**Band gaps across crystals that contain caesium**

The table lists the band gaps of 7 crystals that contain caesium, calculated with LDA (VWN) in FLEUR. Before these calculations, PBEsol relaxes the crystal structures. The formula alone fixes the mean atomic mass, so it is not a calculated result.

| crystal | mean atomic mass (u) | band gap (eV) |
|---|---|---|
| CsCdF3 (cubic perovskite) | 60.5 | 3.08 |
| CsCl (CsCl type) | 84.2 | 5.03 |
| CsMnSb (P4/nmm) | 103.2 | 0.48 |
| Cs3TeH (Pm-3m) | 105.5 | 2.00 |
| Cs3Rb (Fm-3m) | 121.0 | 0.00 |
| CsIn (Fd-3m) | 123.9 | 0.00 |
| CsHfSb (P4/nmm) | 144.4 | 0.00 |

The table shows a tendency for the band gap to decrease as the mean atomic mass increases. CsCl and CsCdF3 go against this tendency: CsCl has the higher mean atomic mass (84.2 u against 60.5 u), yet its band gap is larger (5.03 eV against 3.08 eV).